Crystals of space group F-43m that contain carbon compared by band gap, formation energy and mean nearest-neighbour distance

Using PBEsol as implemented in GPAW, we obtain the band gap, formation energy and mean nearest-neighbour distance of 9 crystals of space group F-43m that contain carbon, shown in the table.

| crystal | band gap (eV) | formation energy (eV/atom) | mean nearest-neighbour distance (Å) |
|---|---|---|---|
| Ge7Sn8C | 0.0 | 0.2034 | 2.5136 |
| Ti8Ge7C | 0.0 | 0.3657 | 2.3363 |
| Si8Ge7C | 0.0 | 0.1547 | 2.2621 |
| Si7PbC8 | 1.5 | 0.0603 | 1.9099 |
| Si7SnC8 | 1.3 | -0.0615 | 1.9045 |
| Si7GeC8 | 1.3 | -0.1645 | 1.8943 |
| Co5C8 | 0.0 | 1.1855 | 1.7831 |
| TiCO4 | 3.5 | -2.0122 | 1.4444 |
| SiCO4 | 5.8 | -1.6918 | 1.4064 |

Ge7Sn8C has the largest mean nearest-neighbour distance in the table (2.5136 Å), and SiCO4 has the smallest mean nearest-neighbour distance (1.4064 Å). The mean nearest-neighbour distance and the band gap run in opposite directions, with a larger mean nearest-neighbour distance generally going with a smaller band gap.

Si7PbC8 departs from this trend: its mean nearest-neighbour distance is larger than that of Co5C8 (1.9099 Å against 1.7831 Å), yet its band gap is larger (1.5 eV against 0.0 eV). Along Si7GeC8 1.8943 Å, Si7SnC8 1.9045 Å, Si7PbC8 1.9099 Å, one element descends its group and the mean nearest-neighbour distance rises with each step.